Calculations with r2SCAN+SOC, run in the unnamed plane-wave code, provide the mean nearest-neighbour distance, formation energy and density of the 9 crystals that contain silicon below. The mean atomic mass listed here derives from the formula and needs no calculation.

\begin{tabular}{lrrrr}
\hline
crystal & mean atomic mass (u) & mean nearest-neighbour distance (Å) & formation energy (eV/atom) & density (g/cm³) \\
\hline
Ca3SiS (P3m1) & 36.08 & 2.886 & -0.9524 & 2.104 \\
SiGeN2 (I-42d) & 32.18 & 1.901 & -0.1858 & 4.408 \\
MoSi2C3 (P3m1) & 31.36 & 1.909 & 0.0401 & 4.658 \\
NbMoSi4 (P4/mmm) & 50.20 & 2.627 & -0.4423 & 5.967 \\
Lu2AlSi2 (Immm) & 86.62 & 2.629 & -0.7442 & 7.646 \\
Ta2V2Si4As3P (I4mm) & 69.32 & 2.545 & -0.5011 & 7.709 \\
WMoSi4 (P4/mmm) & 65.36 & 2.588 & -0.3801 & 8.111 \\
TaSiC2 (P-6m2) & 58.26 & 2.014 & 0.2495 & 8.211 \\
Ru2SiGe (P2\_1) & 75.71 & 2.410 & -0.4446 & 9.200 \\
\hline
\end{tabular}

Crystals with a larger mean nearest-neighbour distance tend to have a lower formation energy, though not in every case. Against the trend, the formation energy of NbMoSi4 is higher than that of Ta2V2Si4As3P, −0.4423 eV/atom against −0.5011 eV/atom, although its mean nearest-neighbour distance is larger, 2.627 Å against 2.545 Å. Another exception appears with Ru2SiGe and WMoSi4. Although WMoSi4 has the larger mean nearest-neighbour distance, 2.588 Å compared with 2.410 Å for Ru2SiGe, its formation energy of −0.3801 eV/atom is higher than that of Ru2SiGe, which is −0.4446 eV/atom. TaSiC2 shows the highest formation energy in the table, at 0.2495 eV/atom, while Ca3SiS shows the lowest formation energy, at −0.9524 eV/atom.